For 6 crystals of space group I4/mmm that contain silver I ran PBEsol calculations in GPAW. The table shows the resulting density, lattice parameter a and basal-plane product of resistivity and mean free path. The mean atomic mass isn't a calculated result. It follows directly from the formula.

```
crystal  density (g/cm³)   a (Å)  basal-plane product of resistivity and mean free path (×10⁻¹⁶ Ω m²)  mean atomic mass (u)
Al3Ag                4.8  4.0418                                                                  6.5                 47.20
Cu2Ag                9.8  2.7047                                                                  7.5                 78.32
ScAg2                8.0  3.5015                                                                 15.6                 86.90
CuAg3               10.4  3.9512                                                                  8.2                 96.79
LuAg2               11.1  3.6011                                                                 15.0                130.24
Hf2Ag               12.9  3.1824                                                                 19.4                154.95
```

Hf2Ag has the largest basal-plane product of resistivity and mean free path in the table at 19.4 ×10⁻¹⁶ Ω m², and Al3Ag has the smallest basal-plane product of resistivity and mean free path at 6.5 ×10⁻¹⁶ Ω m². I see a tendency for a larger basal-plane product of resistivity and mean free path to come with a higher mean atomic mass, with a few entries that don't follow it. It doesn't hold for every pair. For ScAg2 I get a basal-plane product of resistivity and mean free path of 15.6 ×10⁻¹⁶ Ω m² and a mean atomic mass of 86.90 u, for CuAg3 a basal-plane product of resistivity and mean free path of 8.2 ×10⁻¹⁶ Ω m² and a mean atomic mass of 96.79 u, so ScAg2 has the larger basal-plane product of resistivity and mean free path but its mean atomic mass is lower.